## Computed effective hole mass and effective electron mass for crystals of four elements

Below, 13 crystals of four elements with their effective hole mass and effective electron mass, each value calculated at the PBE level in GPAW.

```json
[
  {"crystal": "MgHfAl2O6", "structure": "Pmma", "hole mass (mₑ)": 1.211, "electron mass (mₑ)": 0.84},
  {"crystal": "Mg4NbInO8", "structure": "I-4", "hole mass (mₑ)": 3.712, "electron mass (mₑ)": 0.42},
  {"crystal": "Zn4TeSeS2", "structure": "Pm", "hole mass (mₑ)": 0.307, "electron mass (mₑ)": 0.13},
  {"crystal": "LuAl2GaS6", "structure": "R3", "hole mass (mₑ)": 0.946, "electron mass (mₑ)": 0.26},
  {"crystal": "Mg3Cd3Te5S", "structure": "P31m", "hole mass (mₑ)": 0.300, "electron mass (mₑ)": 0.12},
  {"crystal": "YInGe2O7", "structure": "C2", "hole mass (mₑ)": 1.507, "electron mass (mₑ)": 0.35},
  {"crystal": "ZrHfSi8C10", "structure": "Cm", "hole mass (mₑ)": 0.734, "electron mass (mₑ)": 0.36},
  {"crystal": "YSc2InN4", "structure": "I-4m2", "hole mass (mₑ)": 0.409, "electron mass (mₑ)": 0.32},
  {"crystal": "MgCd3SeS3", "structure": "Pm", "hole mass (mₑ)": 0.392, "electron mass (mₑ)": 0.15},
  {"crystal": "AlIn2As2P", "structure": "Cm", "hole mass (mₑ)": 0.094, "electron mass (mₑ)": 0.04},
  {"crystal": "CaMgRh4O8", "structure": "F-43m", "hole mass (mₑ)": 3.578, "electron mass (mₑ)": 1.15},
  {"crystal": "HfTl2As2S6", "structure": "P-3", "hole mass (mₑ)": 0.573, "electron mass (mₑ)": 1.09},
  {"crystal": "Li2CdSiTe4", "structure": "I-4", "hole mass (mₑ)": 0.434, "electron mass (mₑ)": 0.61}
]
```

Effective electron mass ranges from 0.04 mₑ for AlIn2As2P to 1.15 mₑ for CaMgRh4O8. In most cases, the crystal with the larger effective hole mass also has the larger effective electron mass. YInGe2O7 and HfTl2As2S6 do not fit the tendency. The effective hole mass of YInGe2O7 is larger (1.507 mₑ against 0.573 mₑ), while its effective electron mass is smaller (0.35 mₑ against 1.09 mₑ).